Elastic constant C13 and transverse speed of sound of crystals of space group P4/mmm

Here we look at 12 crystals of space group P4/mmm. Their elastic constant C13 and transverse speed of sound were calculated with PBEsol, using the unnamed plane-wave code, and are given in the table. The mean atomic mass in the table is not a calculated result, since it follows directly from the formula.

<table>
<tr><th>crystal</th><th>C13 (GPa)</th><th>transverse speed of sound (km/s)</th><th>mean atomic mass (u)</th></tr>
<tr><td>AuPt</td><td>202.08</td><td>1.377</td><td>196.03</td></tr>
<tr><td>InAu2Pd</td><td>141.52</td><td>1.421</td><td>153.79</td></tr>
<tr><td>CuIr</td><td>226.20</td><td>2.223</td><td>127.88</td></tr>
<tr><td>In6Rh</td><td>55.71</td><td>0.810</td><td>113.12</td></tr>
<tr><td>Y3Zn2Au</td><td>55.53</td><td>2.194</td><td>99.07</td></tr>
<tr><td>CuRu3</td><td>225.22</td><td>3.448</td><td>91.69</td></tr>
<tr><td>HfTiPb2O6</td><td>106.61</td><td>3.152</td><td>73.68</td></tr>
<tr><td>BaSrTa2O6</td><td>95.68</td><td>3.282</td><td>68.28</td></tr>
<tr><td>MgZr2Ti</td><td>59.95</td><td>2.701</td><td>63.66</td></tr>
<tr><td>TiTaB2</td><td>78.08</td><td>3.902</td><td>62.61</td></tr>
<tr><td>TiMoC2</td><td>122.70</td><td>5.628</td><td>41.96</td></tr>
<tr><td>TiAl5Co</td><td>66.03</td><td>4.566</td><td>34.53</td></tr>
</table>

Most of the time, the crystals whose mean atomic mass is higher are the ones whose transverse speed of sound is lower. CuRu3 and MgZr2Ti depart from this pattern. The mean atomic mass is higher for CuRu3 (91.69 u) than for MgZr2Ti (63.66 u), yet the transverse speed of sound of CuRu3, at 3.448 km/s, is higher than the 2.701 km/s found for MgZr2Ti. InAu2Pd compared with In6Rh does not follow the tendency either. With 153.79 u against 113.12 u, InAu2Pd has the higher mean atomic mass, yet InAu2Pd has a transverse speed of sound of 1.421 km/s, which is higher than the 0.810 km/s we got for In6Rh. TiMoC2 comes out with the highest transverse speed of sound in the table, 5.628 km/s, while In6Rh has the lowest, 0.810 km/s. On average, the transverse speed of sound is 3.990 km/s for the 5 crystals that contain titanium and 2.108 km/s for the rest.